For each of 15 films that contain nitrogen, the following table gives the electron affinity and band gap as calculated with HSE06@PBE in GPAW 26.7.0. Structural relaxation had been carried out separately with r2SCAN, prior to the calculations reported here.

| crystal | crystal structure | film | electron affinity (eV) | band gap (eV) |
|---|---|---|---|---|
| Ge2SnN4(010) | P2_1/m | 4.8 Å | 5.75 | 0.923 |
| YN(001) | rock salt | 22.1 Å | 2.64 | 1.305 |
| SrZn2N2(11-20) | P-3m1 | 7.1 Å | 2.85 | 1.399 |
| AlB3P2N2(010) | Cm | 6.1 Å | 3.51 | 1.814 |
| InAlN2(11-20) | R3m | 8.3 Å | 4.07 | 1.834 |
| AlBPN(11-20) | P3m1 | 7.9 Å | 3.13 | 2.505 |
| Li4HN(110) | I4_1/a | 8.5 Å | 1.38 | 2.884 |
| AlGa5N6(10-10) | P31m | 14.3 Å | 3.40 | 3.347 |
| AlBN2(11-20) | R3m | 7.1 Å | 2.35 | 3.400 |
| MgCd2C3N6(010) | C2/m | 5.2 Å | 2.41 | 3.422 |
| GaAlN2(11-20) | P3m1 | 6.3 Å | 3.19 | 3.505 |
| Hf2N2O(101) | I4/mmm | 11.2 Å | 2.19 | 3.554 |
| CsCSN(100) | Pnma | 7.9 Å | 1.13 | 5.036 |
| KCSN(010) | Pbcm | 13.1 Å | 1.31 | 5.344 |
| NaCNO(11-20) | R3m | 8.6 Å | 1.27 | 5.846 |

Moving to entries with a larger band gap, one usually finds that the electron affinity is smaller. This does not hold for AlGa5N6(10-10) compared with YN(001). With a larger band gap, 3.347 eV versus 1.305 eV, AlGa5N6(10-10) nonetheless has a larger electron affinity, 3.40 eV versus 2.64 eV.